Mean nearest-neighbour distance and band gap of films that contain tin

The table below lists the mean nearest-neighbour distance and band gap of 6 films that contain tin, all calculated with PW91 in SIESTA.

<table>
<tr><th>crystal</th><th>crystal structure</th><th>film</th><th>mean nearest-neighbour distance (Å)</th><th>band gap (eV)</th></tr>
<tr><td>CuAu3Sn4(100)</td><td>C2/m</td><td>16.5 Å</td><td>2.73</td><td>0.000</td></tr>
<tr><td>SnSb(100)</td><td>P4/mmm</td><td>9.3 Å</td><td>3.03</td><td>0.000</td></tr>
<tr><td>Li2SnN2(10-11)</td><td>P-3m1</td><td>7.6 Å</td><td>2.15</td><td>1.058</td></tr>
<tr><td>Rb2SnF6(10-10)</td><td>P-3m1</td><td>10.7 Å</td><td>2.23</td><td>4.866</td></tr>
<tr><td>Ti2Si2GeSn(010)</td><td>–</td><td>8 Å, Sn at the surface</td><td>2.56</td><td>0.000</td></tr>
<tr><td>SnO2(100)</td><td>rutile</td><td>7.2 Å</td><td>2.08</td><td>1.184</td></tr>
</table>

- On the whole, a larger mean nearest-neighbour distance goes along with a smaller band gap in this set.
- This does not hold for Rb2SnF6(10-10) and Li2SnN2(10-11): the mean nearest-neighbour distance of Rb2SnF6(10-10) is larger (2.23 Å compared with 2.15 Å), but its band gap is larger, 4.866 eV against 1.058 eV.
- Looking at the mean nearest-neighbour distance, the extremes are SnSb(100) at 3.03 Å and SnO2(100) at 2.08 Å.